Calculated quantities: maximum atomic spin moments. Set: 11 crystals that contain titanium. Method: HSE03. Program: the unnamed code. Structures used in these calculations had been relaxed with PBE. The mean atomic mass is not a calculated result. It follows directly from the chemical formula.

```
crystal            mean atomic mass (u)  max. spin moment of an atom (μB)
TiNiO3 (R-3)                      30.91                              1.71
ZrTi3VN5 (I4mm)                   35.58                              1.41
KTi2TaO6 (P4mm)                   41.18                              1.15
HfTiV2O8 (P2)                     38.02                              0.83
TiVP4O14 (P1)                     22.33                              0.81
TiVO4 (Imm2)                      27.13                              0.81
YTiTa2O8 (C2)                     52.22                              0.77
TiVO4 (Pmn2_1)                    27.13                              0.76
Ti3VO8 (Cm)                       26.88                              0.75
Ti3WO8 (P1)                       37.95                              0.58
Ti2TaMoCN3 (P3m1)                 53.33                              0.45
```

The largest value of maximum atomic spin moment is found for TiNiO3, the smallest for Ti2TaMoCN3. The two values are 1.71 μB and 0.45 μB. In this set of crystals, mean atomic mass shows no clear dependence on maximum atomic spin moment. A close match in maximum atomic spin moment between YTiTa2O8 and TiVO4 (Pmn2_1) (0.77 μB, 0.76 μB) is accompanied by a clear difference in mean atomic mass (52.22 u, 27.13 u).